Computed change in volume per atom and distance to the site's neighbours across point defects in crystals that contain germanium

The following table gives change in volume per atom and distance to the site's neighbours for each of 18 point defects in crystals that contain germanium, as calculated at the r2SCAN+rVV10 level in the unnamed plane-wave code.

| crystal | crystal structure | defect | change in volume (%) | mean distance to neighbours (Å) |
|---|---|---|---|---|
| Ge2As2Te5 | P-3m1 | 25% Sn | 2.42 | 3.09 |
| Ge3I5Br | P3m1 | 8.33% In | 0.72 | 3.08 |
| Ge2Sb2Te5 | P-3m1 | 5% Si | -2.95 | 2.91 |
| GeTe | R3m | 12.5% Fe | -3.91 | 2.88 |
| GeSb4Te6S | P-3m1 | Ti-doped, cell of 48 atoms | -0.49 | 2.87 |
| SiGe | zinc blende | Na-doped, cell of 54 atoms | 0.81 | 2.76 |
| GeSe | Pnma | 6.25% Nb | -1.52 | 2.65 |
| Ni3PtSi2Ge2 | Pm | 8.33% Cu | 0.73 | 2.63 |
| Ni2Ge | P6_3/mmc | Co-doped, cell of 36 atoms | -0.15 | 2.59 |
| CoNiGe2 | Pmc2_1 | 12.5% Li | 0.60 | 2.58 |
| Ge2SeS | Pm | 12.5% As | -1.65 | 2.51 |
| Hf4Co7Ge6 | Im-3m | Ni-doped, cell of 34 atoms | 0.42 | 2.49 |
| Si3Ge3Sn2 | Cm | Al-doped, cell of 32 atoms | -1.26 | 2.48 |
| SiGe7 | Pmn2_1 | Al-doped, cell of 32 atoms | 0.67 | 2.44 |
| Ge | P6_3/mmc | H-doped, cell of 48 atoms | -1.34 | 2.42 |
| Si2Ge3Sn | P3m1 | 5.56% B | -1.62 | 2.17 |
| CdGeP2 | I-42d | Co-doped, cell of 32 atoms | -1.57 | 2.17 |
| BaSr2MgGe2O8 | P-3m1 | P-doped, cell of 28 atoms | 4.47 | 2.16 |

Comparing the distance to the site's neighbours with the change in volume per atom across the table reveals no consistent pattern. Of all entries, P-doped BaSr2MgGe2O8 shows the smallest distance to the site's neighbours, 2.16 Å, and Ge2As2Te5 with 25% Sn the largest, 3.09 Å. Averaged over the 4 crystals that contain tellurium, the distance to the site's neighbours is 2.94 Å. For the remaining crystals the average is 2.51 Å. Although Si2Ge3Sn with 5.56% B and P-doped BaSr2MgGe2O8 are very close in distance to the site's neighbours, at 2.17 Å and 2.16 Å, their values of the change in volume per atom, -1.62 % and 4.47 %, are clearly apart.